**Mean nearest-neighbour distance, Debye temperature, elastic constant C12 and elastic constant C44 of crystals that contain oxygen**

10 crystals that contain oxygen with their mean nearest-neighbour distance, Debye temperature, elastic constant C12 and elastic constant C44, calculated with PET-OMat-S in UPET.

| crystal | structure | mean nearest-neighbour distance (Å) | elastic Debye temperature (K) | C12 (GPa) | C44 (GPa) |
|---|---|---|---|---|---|
| LaFeBiO | P4/nmm | 2.53 | 193 | 74 | 13.74 |
| BaZrO3 | cubic perovskite | 2.29 | 519 | 80 | 84.83 |
| ZnCdO2 | P4/mmm | 2.29 | 376 | 93 | 55.24 |
| TiFeBi2O6 | R-3 | 2.09 | 326 | 101 | 47.04 |
| LuGaIn2O6 | P-6m2 | 2.09 | 394 | 151 | 64.32 |
| LiLaSb2O7 | I-4m2 | 2.06 | 403 | 5 | 34.24 |
| Ca2TiCoO6 | P4/mmm | 2.04 | 674 | 90 | 91.00 |
| Mg2GeSnO6 | R3 | 1.98 | 594 | 118 | 68.33 |
| CaWO4 | I4_1/a | 1.94 | 247 | 65 | 22.18 |
| Mg2TiO4 | spinel | 1.93 | 678 | 109 | 81.77 |

On the whole, the higher the elastic constant C44, the higher the Debye temperature. An exception is ZnCdO2: its elastic constant C44 is higher than that of LiLaSb2O7 (55.24 GPa against 34.24 GPa), yet its Debye temperature is lower (376 K against 403 K).